For 17 crystals that contain tellurium, the table gives the minimum direct gaps as calculated with LDA in ABINIT. Before these calculations, the crystal structures had been relaxed with PBEsol. The mean atomic mass is not a calculated result but follows from the formula.

| crystal | structure | minimum direct gap (eV) | mean atomic mass (u) |
|---|---|---|---|
| Cd4Te3Se | P-4m2 | 0.4 | 113.93 |
| BeCdTeSe | P3m1 | 1.1 | 82.00 |
| ScBiTeO2 | I4mm | 1.6 | 82.71 |
| K2TeCl6 | Fm-3m | 2.6 | 46.50 |
| Cs2TeCl6 | Fm-3m | 2.7 | 67.35 |
| CdTe | wurtzite | 0.5 | 120.00 |
| MgCdTeSe | P3m1 | 0.6 | 85.82 |
| MgTe | wurtzite | 2.3 | 75.95 |
| Mg6WTeO12 | R-3 | 3.4 | 32.46 |
| Zn4Te3Se | P-4m2 | 0.9 | 90.41 |
| ZnCdTeSe | P3m1 | 0.5 | 96.09 |
| KInTe2 | I4/mcm | 1.0 | 102.28 |
| ZnTe | wurtzite | 1.1 | 96.49 |
| ZnCd2Te3 | P3m1 | 0.5 | 112.17 |
| WTeO6 | P4/mmm | 1.1 | 50.93 |
| BaTeO4 | F-43m | 2.0 | 54.82 |
| Rb2TeCl6 | Fm-3m | 2.6 | 56.80 |

The largest minimum direct gap belongs to Mg6WTeO12 at 3.4 eV, the smallest minimum direct gap to Cd4Te3Se at 0.4 eV. A larger minimum direct gap tends to go with a lower mean atomic mass. MgTe goes against this: its minimum direct gap is larger than that of WTeO6 (2.3 eV against 1.1 eV), yet its mean atomic mass is higher (75.95 u against 50.93 u). A further exception: with 1.1 eV against 0.6 eV, ZnTe has a larger minimum direct gap than MgCdTeSe, yet a higher mean atomic mass (96.49 u against 85.82 u). Mean minimum direct gap: 2.6 eV for the 3 crystals that contain chlorine, 1.2 eV for the others.